The table lists the density of states near the Fermi level, density, Fermi velocity and volume per atom of 12 crystals of three elements, calculated with PBEsol in VASP 6.6.1.

```
crystal     structure  DOS within 0.2 eV of the Fermi level (states/eV per atom)  density (g/cm³)  mean Fermi velocity (×10⁵ m/s)  volume per atom (Å³)
NaCaO2         P4/mmm                                                       1.59            2.959                             1.0                13.335
AlCo2Ni        I4/mmm                                                       1.16            7.725                             2.3                10.938
CoNi2W          F-43m                                                       1.12           12.959                             2.0                11.538
CdNiPd2          Pmm2                                                       0.99           10.922                             2.7                14.593
Mn2NCl           P3m1                                                       0.80            5.282                             1.9                12.523
Ti2HgSn          Pmmm                                                       0.78            9.467                             3.1                18.199
NbRuGe2         I-4m2                                                       0.75            9.277                             4.0                15.181
LiYAg2         P4/mmm                                                       0.65            6.385                             5.5                20.259
NbVC             P3m1                                                       0.59            7.044                             2.4                12.248
Ni2SiGe       Heusler                                                       0.40            7.663                             6.4                11.815
InAuSn   half-Heusler                                                       0.34            9.943                            10.9                23.964
ZnInAs   half-Heusler                                                       0.32            6.120                             8.5                23.072
```

The volume per atom is largest for InAuSn (23.964 Å³) and smallest for AlCo2Ni (10.938 Å³). Where the volume per atom is larger, the Fermi velocity is mostly higher too. CdNiPd2 and Ni2SiGe go against this tendency. The volume per atom of CdNiPd2 is larger (14.593 Å³ against 11.815 Å³), yet its Fermi velocity is lower: 2.7 ×10⁵ m/s against 6.4 ×10⁵ m/s. NaCaO2 and AlCo2Ni also break the tendency: NaCaO2 has the larger volume per atom (13.335 Å³ against 10.938 Å³), yet its Fermi velocity is lower (1.0 ×10⁵ m/s against 2.3 ×10⁵ m/s).